**Computed shear modulus, formation energy and mean nearest-neighbour distance of selected crystals of space group C2/m that contain oxygen**

The table below lists the shear modulus, formation energy and mean nearest-neighbour distance of 17 crystals of space group C2/m that contain oxygen, as calculated with PBEsol in VASP. While the other quantities are calculated, the mean atomic mass is fixed by the chemical formula.

```
crystal     shear modulus (GPa)  formation energy (eV/atom)  mean atomic mass (u)  mean nearest-neighbour distance (Å)
GeO2                       88.5                     -1.7520                    35                                1.896
Mg2TiGeO6                  79.0                     -2.5570                    27                                1.947
Zn2GeSnO6                  69.7                     -1.6220                    42                                1.915
TiMoN2O2                   66.5                     -1.6246                    34                                1.846
Na3In2CoO6                 62.0                     -1.5630                    38                                2.096
Y2Si2O7                    59.5                     -3.3428                    31                                1.746
ScAlCu2O4                  58.7                     -2.2471                    33                                1.873
LaAl2Cu3O6                 56.6                     -2.0937                    40                                1.896
AlCu3Rh2O6                 54.9                     -1.1803                    43                                1.874
Ca2BiSbO6                  52.1                     -2.1455                    51                                2.097
Sc2AlAg3O6                 46.3                     -2.2278                    45                                1.992
GaIn2Cu3O6                 44.1                     -1.2386                    49                                1.901
InCu3Rh2O6                 40.1                     -0.8569                    51                                1.888
LaGa2Ag3O6                 37.7                     -1.5524                    58                                2.060
Sr2AgAuO4                  33.4                     -1.6104                    68                                2.158
CdCu2SnO4                  32.2                     -1.0759                    53                                1.912
Ba2Ag2O3                   17.4                     -1.5735                    77                                2.139
```

- At the upper end of the shear modulus values stands GeO2, with 88.5 GPa. At the lower end stands Ba2Ag2O3, with 17.4 GPa.
- Taken as a whole, the data suggest that a higher shear modulus is usually accompanied by a lower mean atomic mass.
- The tendency does not hold for Zn2GeSnO6 and ScAlCu2O4. With a shear modulus of 69.7 GPa, Zn2GeSnO6 exceeds ScAlCu2O4 (58.7 GPa) in this respect, but its mean atomic mass of 42 u is higher than that of ScAlCu2O4, which is 33 u.
- Another case of this kind concerns GeO2 and Y2Si2O7. The shear modulus of GeO2 is higher, at 88.5 GPa as opposed to 59.5 GPa, while its mean atomic mass is higher, with 35 u for GeO2 and 31 u for Y2Si2O7.
- Separating the 3 crystals that contain germanium from the others gives mean shear modulus values of 79.1 GPa and 47.2 GPa respectively.